Point defects in crystals that contain carbon, density of states near the Fermi level and defect formation energy

Below are 11 point defects in crystals that contain carbon with their density of states near the Fermi level and defect formation energy. All values were calculated in GPAW 26.7.0 at the PBEsol level.

```
crystal   crystal structure                                      defect  DOS within 0.4 eV of the Fermi level (states/eV per atom)  defect formation energy (eV)
ZrHf2CN2               P3m1         Hf-on-Zr antisite, cell of 24 atoms                                                      0.279                         0.021
TaSiC2                 P3m1           Si interstitial, cell of 37 atoms                                                      0.276                         0.308
Si6GeC5                  Cm  Si vacancy (site 2 of 6), cell of 35 atoms                                                      0.204                         5.737
Si3C                  P-4m2            C interstitial, cell of 33 atoms                                                      0.167                         0.257
Nb2CO                  R-3m                 O vacancy, cell of 27 atoms                                                      0.364                         3.024
Si2GeC                 P3m1          Si-on-C antisite, cell of 36 atoms                                                      0.247                        -0.621
TiVC2                P4/mmm                Ti vacancy, cell of 31 atoms                                                      0.386                         7.084
Nb2AsC             P6_3/mmc           As interstitial, cell of 33 atoms                                                      0.387                         6.076
Si3Ge2C               I-4m2          C-on-Ge antisite, cell of 30 atoms                                                      0.118                        -0.176
Ge3C                 P6_3mc          Ge-on-C antisite, cell of 32 atoms                                                      0.167                        -2.235
Hf3C2N               I4/mmm           C-on-N antisite, cell of 30 atoms                                                      0.189                         1.932
```

Most crystals with a higher defect formation energy have a higher density of states near the Fermi level too, but the trend is not strict. The trend fails for the Si vacancy in Si6GeC5 and the Hf-on-Zr antisite in ZrHf2CN2. Although the defect formation energy of the Si vacancy in Si6GeC5 is higher (5.737 eV, against 0.021 eV), its density of states near the Fermi level is lower, at 0.204 states/eV per atom against 0.279 states/eV per atom.

Each defect is neutral, and its energy assumes atoms are exchanged with the pure elements.